The table covers 6 crystals that contain hydrogen. Its columns give the band gap and effective electron mass, as calculated with PBEsol+D3(BJ) in GPAW. The geometries come from an earlier relaxation with r2SCAN+D3(BJ). The mean atomic mass comes from the formula alone, not from the calculations.

```json
[
  {"crystal": "H2C7S6", "structure": "P-1", "band gap (eV)": 1.0, "mean atomic mass (u)": 18.6, "electron mass (mₑ)": 2.467},
  {"crystal": "MgH2O2", "structure": "P-3m1", "band gap (eV)": 4.5, "mean atomic mass (u)": 11.7, "electron mass (mₑ)": 0.495},
  {"crystal": "HCl", "structure": "Cmc2_1", "band gap (eV)": 5.8, "mean atomic mass (u)": 18.2, "electron mass (mₑ)": 0.431},
  {"crystal": "ZnH2O2", "structure": "P-3m1", "band gap (eV)": 2.5, "mean atomic mass (u)": 19.9, "electron mass (mₑ)": 0.356},
  {"crystal": "HBr", "structure": "Cmc2_1", "band gap (eV)": 4.7, "mean atomic mass (u)": 40.5, "electron mass (mₑ)": 0.355},
  {"crystal": "CdH2O2", "structure": "P-3m1", "band gap (eV)": 1.6, "mean atomic mass (u)": 29.3, "electron mass (mₑ)": 0.317}
]
```

H2C7S6 has the largest effective electron mass in the table (2.467 mₑ). The smallest belongs to CdH2O2 (0.317 mₑ). Most crystals with a larger effective electron mass show a lower mean atomic mass. Compare H2C7S6 and MgH2O2. The effective electron mass is 2.467 mₑ for H2C7S6 and 0.495 mₑ for MgH2O2. The mean atomic mass is 18.6 u for H2C7S6 and 11.7 u for MgH2O2. So H2C7S6 has the larger effective electron mass but the higher mean atomic mass. The effective electron mass is almost equal for ZnH2O2 (0.356 mₑ) and HBr (0.355 mₑ). The mean atomic mass is not: 19.9 u against 40.5 u.